A look at density and effective electron mass in crystals of space group I4/mmm that contain nitrogen

Here are 8 crystals of space group I4/mmm that contain nitrogen with their density and effective electron mass. Every value comes from a PBEsol calculation run in VASP 6.6.1.

```json
[
  {"crystal": "Li2CN2", "density (g/cm³)": 1.54, "electron mass (mₑ)": 0.741},
  {"crystal": "Sc2GaN3", "density (g/cm³)": 5.21, "electron mass (mₑ)": 0.232},
  {"crystal": "Al2GaN3", "density (g/cm³)": 5.29, "electron mass (mₑ)": 0.462},
  {"crystal": "Y2Ga3N5", "density (g/cm³)": 6.44, "electron mass (mₑ)": 0.223},
  {"crystal": "Y3InN4", "density (g/cm³)": 6.51, "electron mass (mₑ)": 0.273},
  {"crystal": "YIn2BN4", "density (g/cm³)": 6.65, "electron mass (mₑ)": 0.098},
  {"crystal": "Y2In3N5", "density (g/cm³)": 7.39, "electron mass (mₑ)": 0.173},
  {"crystal": "Lu3InN4", "density (g/cm³)": 11.07, "electron mass (mₑ)": 0.214}
]
```

No crystal in the table exceeds the density of Lu3InN4, at 11.07 g/cm³, and none falls below that of Li2CN2, at 1.54 g/cm³. There is a clear tendency here for a larger effective electron mass to come with a lower density. Compare Lu3InN4 with YIn2BN4. Lu3InN4 has a larger effective electron mass, 0.214 mₑ against 0.098 mₑ, and still its density, at 11.07 g/cm³, is higher than that of YIn2BN4, at 6.65 g/cm³. Split the table in two. The 4 crystals that contain indium average 7.91 g/cm³ in density, the others 4.62 g/cm³.